Crystals of two elements: density, Fermi velocity, elastic constant C44 and transverse speed of sound

This memo covers 9 crystals of two elements. Their density, Fermi velocity, elastic constant C44 and transverse speed of sound were calculated with VASP 6.6.1 using rSCAN, and the results are tabulated below.

```
crystal   structure  density (g/cm³)  mean Fermi velocity (×10⁵ m/s)  C44 (GPa)  transverse speed of sound (km/s)
TiN       rock salt              5.4                             7.3        174                              6.08
HfPt      CsCl type             17.1                             6.5         47                              1.44
VN        rock salt              6.3                             4.4        140                              5.30
HfN       rock salt             14.0                            11.2        131                              3.52
HfRu      CsCl type             13.9                             7.7         86                              2.79
ZrAs      rock salt              6.8                             7.4         41                              3.18
TiPt3    Cu3Au type             17.4                             2.8        147                              2.58
ZrN       rock salt              7.3                            10.5        128                              4.71
TiPd3    Cu3Au type             10.3                             2.7        120                              3.04
```

Of the crystals listed, TiN has the highest transverse speed of sound (6.08 km/s) and HfPt the lowest (1.44 km/s). The data suggest that the transverse speed of sound is generally lower for crystals with a higher density. HfN and TiPd3 are an exception: the density of HfN is higher (14.0 g/cm³ against 10.3 g/cm³), but its transverse speed of sound of 3.52 km/s is higher than that of TiPd3 (3.04 km/s). The 4 crystals that contain nitrogen have a mean transverse speed of sound of 4.90 km/s, against 2.61 km/s for the remainder.